We calculated the minimum direct gap, electron affinity and ionisation energy of 10 films that contain oxygen with PBE, using CP2K 2026.2. The results are given in the table. We took the structures from earlier relaxations with PBEsol.

```
crystal         crystal structure    film  minimum direct gap (eV)  electron affinity (eV)  ionisation energy (eV)
AlGaCu2O4(001)               Pnnm   7.3 Å                     0.86                     3.8                    4.61
SrTaNO2(010)               Pmc2_1  23.0 Å                     1.43                     4.2                    5.58
NbCuO3(11-20)                R-3c   7.7 Å                     1.00                     4.7                    5.62
MgZnCdO3(010)                  Cm  10.0 Å                     1.32                     4.4                    5.64
HfSiO4(110)                 F-43m   8.7 Å                     0.78                     5.0                    5.83
YGaO3(001)                   C2/m   6.0 Å                     2.21                     4.2                    6.40
TaAlO4(010)                  C2/c   5.0 Å                     3.41                     3.7                    6.80
MoPbO4(001)                I4_1/a   6.0 Å                     3.18                     4.1                    7.10
NbBO4(110)               I4_1/amd   4.4 Å                     2.52                     5.4                    7.89
AlPO4(100)                    I-4  10.1 Å                     3.94                     4.4                    8.34
```

There is a tendency for the minimum direct gap to increase with the ionisation energy. For HfSiO4(110) and SrTaNO2(010) the order is not as expected. HfSiO4(110) has a higher ionisation energy (5.83 eV against 5.58 eV) and a smaller minimum direct gap (0.78 eV against 1.43 eV). The ionisation energy is highest for AlPO4(100) and lowest for AlGaCu2O4(001).